Crystals of space group Pmmn that contain tellurium compared by lattice parameter c and lattice parameter b

Each row is one of 7 crystals of space group Pmmn that contain tellurium. The columns give lattice parameter c and lattice parameter b. Every value was calculated with PBEsol, using the unnamed code.

```
crystal    c (Å)  b (Å)
Mg2CdWTe6   8.12   8.91
HgTe4S      7.22   8.25
Pb2TeS      8.73   6.23
Sn2TeS      8.49   6.08
Hg2TeS      8.17   5.84
Cd2TeS      8.19   5.76
Ge2TeS      8.01   5.68
```

For lattice parameter c, Pb2TeS leads with 8.73 Å. HgTe4S comes last with 7.22 Å. There is no clear pattern between the lattice parameter b and the lattice parameter c in this data. Down one group: Ge2TeS 8.01 Å, Sn2TeS 8.49 Å, Pb2TeS 8.73 Å. The lattice parameter c rises at each step.